**Results for crystals of space group Amm2: formation energy, effective electron mass and mean nearest-neighbour distance**

For 16 crystals of space group Amm2, the table gives the formation energy, effective electron mass and mean nearest-neighbour distance. These are calculated values, obtained with r2SCAN in VASP 6.6.1.

| crystal | formation energy (eV/atom) | electron mass (mₑ) | mean nearest-neighbour distance (Å) |
|---|---|---|---|
| ZrHfAl4O10 | −3.457 | 1.6 | 1.88 |
| CsK3Ti2Ag4Te8 | −0.839 | 1.0 | 2.93 |
| NaLiTaNbSe6 | −0.848 | 0.9 | 2.47 |
| CaTi2PbO6 | −3.004 | 0.8 | 1.99 |
| Sr2TiPbO6 | −2.643 | 0.5 | 2.08 |
| Sc2Al3GaN6 | −1.401 | 0.4 | 2.02 |
| KTlPb2I6 | −1.100 | 0.4 | 3.29 |
| YSc2Al3N6 | −1.552 | 0.4 | 2.05 |
| SnPbBi2Cl2O4 | −1.418 | 0.4 | 2.46 |
| PbZrO3 | −2.759 | 0.4 | 2.10 |
| Sc6Al3InN10 | −1.626 | 0.3 | 2.12 |
| AlGa2InP4 | −0.518 | 0.2 | 2.38 |
| MgCd3O4 | −1.570 | 0.2 | 2.08 |
| Al2Ga2SbAs3 | −0.432 | 0.1 | 2.48 |
| GaInCd4Ag2Se8 | −0.640 | 0.1 | 2.56 |
| Ga4As3P | −0.467 | 0.1 | 2.41 |

The mean nearest-neighbour distance and the formation energy tend to move in the same direction here, so crystals with a larger mean nearest-neighbour distance generally have a higher formation energy. Compare KTlPb2I6 and Ga4As3P. The mean nearest-neighbour distance is larger for KTlPb2I6 (3.29 Å against 2.41 Å), but the formation energy of KTlPb2I6 is lower (−1.100 eV/atom against −0.467 eV/atom), contrary to the trend.

Comparing PbZrO3 with Sc2Al3GaN6 gives a further exception. The mean nearest-neighbour distance is larger for PbZrO3 (2.10 Å against 2.02 Å), but the formation energy of PbZrO3 is lower (−2.759 eV/atom against −1.401 eV/atom). If we split the table, the 6 crystals that contain oxygen come to a mean formation energy of −2.475 eV/atom, compared with −0.942 eV/atom for the remaining ones. The mean nearest-neighbour distance of CaTi2PbO6 (1.99 Å) is close to that of Sc2Al3GaN6 (2.02 Å), yet their formation energy differs clearly, at −3.004 eV/atom and −1.401 eV/atom.